# Calculated formation energy, density and volume per atom of crystals of space group Pm

The following 11 crystals of space group Pm are listed with their formation energy, density and volume per atom, as calculated with PBEsol in the program VASP 6.6.1. The mean atomic mass requires no calculation beyond the formula, so it is not a computed result. Calculations of this kind do not show whether all of these crystals can be made, and some of them exist only on paper.

```
crystal       formation energy (eV/atom)  density (g/cm³)  mean atomic mass (u)  volume per atom (Å³)
SiGePbC                           0.5714             6.24                    80                21.282
Cu3Ag7Pd2Sn4                     -0.0946            10.16                   102                16.691
Mg2In2HgSn                       -0.1196             7.10                   100                23.283
MgZnGe2Te6                       -0.1542             5.92                   100                28.084
HfTa2WMo2C6                      -0.3606            12.70                    82                10.764
TaNbSe5                          -0.3750             5.75                    96                27.578
Ni2Pd4Ge2Sn                      -0.4779            10.31                    90                14.443
VCo4Ni3Si4                       -0.5309             7.42                    48                10.724
Ni3PdSi4                         -0.5805             6.54                    49                12.528
Ni6Ir2Si7Ge                      -0.5935             8.25                    63                12.655
MgCd3O4                          -1.4296             5.85                    53                15.094
```

The largest volume per atom in the table belongs to MgZnGe2Te6 (28.084 Å³), the smallest to VCo4Ni3Si4 (10.724 Å³). There is a tendency for a higher mean atomic mass to go with a larger volume per atom.

One counterexample is Cu3Ag7Pd2Sn4, whose mean atomic mass of 102 u is higher than that of TaNbSe5 (96 u), although its volume per atom, 16.691 Å³, is smaller than the 27.578 Å³ of TaNbSe5. The same holds for HfTa2WMo2C6 and MgCd3O4: although HfTa2WMo2C6 has a higher mean atomic mass, 82 u compared with 53 u, its volume per atom (10.764 Å³) is smaller than that of MgCd3O4 (15.094 Å³).